# Computed maximum gap near the Fermi level, change in volume per atom and distance to the site's neighbours of point defects in crystals that contain oxygen

The following table gives the maximum gap near the Fermi level, change in volume per atom and distance to the site's neighbours of 14 point defects in crystals that contain oxygen. The values are results of r2SCAN calculations carried out in VASP.

```json
[
  {"crystal": "ZrGeO4", "crystal structure": "I4_1/a", "defect": "10% Si", "max. gap near the Fermi level (eV)": 4.55, "change in volume (%)": -0.59, "mean distance to neighbours (Å)": 1.6635},
  {"crystal": "WO3", "crystal structure": "P4/ncc", "defect": "Ti-doped, cell of 32 atoms", "max. gap near the Fermi level (eV)": 0.79, "change in volume (%)": 0.13, "mean distance to neighbours (Å)": 1.9616},
  {"crystal": "HfGe3O8", "crystal structure": "Cmmm", "defect": "12.5% N", "max. gap near the Fermi level (eV)": 2.23, "change in volume (%)": 1.69, "mean distance to neighbours (Å)": 1.9696},
  {"crystal": "Ta2O5", "crystal structure": "C2/c", "defect": "5% N", "max. gap near the Fermi level (eV)": 1.82, "change in volume (%)": 0.78, "mean distance to neighbours (Å)": 1.9823},
  {"crystal": "HfTiO4", "crystal structure": "I4_1md", "defect": "Sn-doped, cell of 36 atoms", "max. gap near the Fermi level (eV)": 2.77, "change in volume (%)": 1.29, "mean distance to neighbours (Å)": 2.0619},
  {"crystal": "HfSiO4", "crystal structure": "Cmmm", "defect": "Sc-doped, cell of 24 atoms", "max. gap near the Fermi level (eV)": 2.70, "change in volume (%)": -0.09, "mean distance to neighbours (Å)": 2.0762},
  {"crystal": "AlBiO3", "crystal structure": "R3c", "defect": "12.5% Hf", "max. gap near the Fermi level (eV)": 3.41, "change in volume (%)": -1.66, "mean distance to neighbours (Å)": 2.1640},
  {"crystal": "ScNbSi2O8", "crystal structure": "I-4m2", "defect": "Hf-doped, cell of 48 atoms", "max. gap near the Fermi level (eV)": 3.30, "change in volume (%)": 1.00, "mean distance to neighbours (Å)": 2.1844},
  {"crystal": "SrLaAlO4", "crystal structure": "I4mm", "defect": "Pb-doped, cell of 35 atoms", "max. gap near the Fermi level (eV)": 2.29, "change in volume (%)": 6.53, "mean distance to neighbours (Å)": 2.2219},
  {"crystal": "Zr3HfO8", "crystal structure": "P-4m2", "defect": "16.7% Y", "max. gap near the Fermi level (eV)": 4.66, "change in volume (%)": 2.13, "mean distance to neighbours (Å)": 2.2597},
  {"crystal": "NaFeO2", "crystal structure": "C2/m", "defect": "Ag-doped, cell of 32 atoms", "max. gap near the Fermi level (eV)": 0.52, "change in volume (%)": 1.53, "mean distance to neighbours (Å)": 2.4171},
  {"crystal": "Sc2Si2O7", "crystal structure": "C2/m", "defect": "La-doped, cell of 33 atoms", "max. gap near the Fermi level (eV)": 5.09, "change in volume (%)": 2.82, "mean distance to neighbours (Å)": 2.4584},
  {"crystal": "Sr2In2O5", "crystal structure": "Ima2", "defect": "S-doped, cell of 36 atoms", "max. gap near the Fermi level (eV)": 1.53, "change in volume (%)": 2.46, "mean distance to neighbours (Å)": 2.4590},
  {"crystal": "KBrO3", "crystal structure": "R3m", "defect": "25% Ba", "max. gap near the Fermi level (eV)": 3.44, "change in volume (%)": -3.99, "mean distance to neighbours (Å)": 2.9379}
]
```

The largest maximum gap near the Fermi level belongs to La-doped Sc2Si2O7 (5.09 eV) and the smallest to Ag-doped NaFeO2 (0.52 eV). No clear relation between the maximum gap near the Fermi level and the distance to the site's neighbours appears in this table. AlBiO3 with 12.5% Hf and KBrO3 with 25% Ba are close in maximum gap near the Fermi level, at 3.41 eV and 3.44 eV, yet distinctly apart in distance to the site's neighbours, at 2.1640 Å and 2.9379 Å.